**Sheets that contain sulfur: electron affinity, band gap and ionisation energy**

The table below covers 6 sheets that contain sulfur. For each one it gives the electron affinity, band gap and ionisation energy as I computed them with rSCAN in VASP 6.6.1. I took the crystal structures from an earlier relaxation with r2SCAN+D3(BJ) and did not relax them again.

| crystal | form | electron affinity (eV) | band gap (eV) | ionisation energy (eV) |
|---|---|---|---|---|
| W2SeS3 | 2 layers | 3.738 | 1.377 | 5.1 |
| Hf3Se5S | single layer | 4.987 | 1.065 | 6.1 |
| HfSeS | single layer | 5.017 | 1.204 | 6.2 |
| SnS2 | 4 layers | 5.344 | 1.719 | 7.1 |
| Hf2SnS6 | single layer | 5.517 | 1.439 | 7.0 |
| Hf2TiS6 | 2 layers | 5.710 | 0.829 | 6.5 |

The electron affinity ranges from 3.738 eV for W2SeS3 up to 5.710 eV for Hf2TiS6. Crystals with a larger electron affinity mostly have a higher ionisation energy as well, though not in every case. One case that doesn't fit is Hf2TiS6 compared with SnS2. The electron affinity of Hf2TiS6 is 5.710 eV and that of SnS2 is 5.344 eV, but the ionisation energy of Hf2TiS6 (6.5 eV) is lower than the 7.1 eV of SnS2. The 3 crystals that contain selenium have a mean electron affinity of 4.581 eV, the others one of 5.524 eV.